## Calculated minimum direct gaps for a set of crystals that contain germanium

Here we give the minimum direct gaps for 11 crystals that contain germanium. These are calculated values, obtained with HSE06 in VASP 6.6.1. The crystal structures used here had been relaxed beforehand with r2SCAN. The mean atomic mass column needs no calculation, since it is fixed by the formula of each crystal.

\begin{tabular}{lrrr}
\hline
crystal & structure & minimum direct gap (eV) & mean atomic mass (u) \\
\hline
HfPdGe & half-Heusler & 2.0 & 119.2 \\
Sc2GeTe2Se2 & I-4m2 & 1.2 & 82.2 \\
Li2ZnGeTe2Se2 & P1 & 2.4 & 70.6 \\
Ge5Se3S2 & C2/m & 0.2 & 66.4 \\
Ba2GeO4 & I4/mmm & 4.6 & 58.8 \\
MgGeP2 & I-42d & 2.1 & 39.7 \\
Si5Ge & P-3m1 & 1.8 & 35.5 \\
GeO2 & P4\_12\_12 & 5.4 & 34.9 \\
Si2GeSnO8 & Pm & 4.3 & 31.3 \\
SiGe3O8 & C2 & 5.8 & 31.2 \\
Li2GeO3 & Cmc2\_1 & 5.7 & 22.4 \\
\hline
\end{tabular}

Crystals with a larger minimum direct gap tend to have a lower mean atomic mass, though not without exceptions. The trend has exceptions. HfPdGe has a larger minimum direct gap than Ge5Se3S2 (2.0 eV against 0.2 eV), yet its mean atomic mass, 119.2 u, is higher than that of Ge5Se3S2, 66.4 u.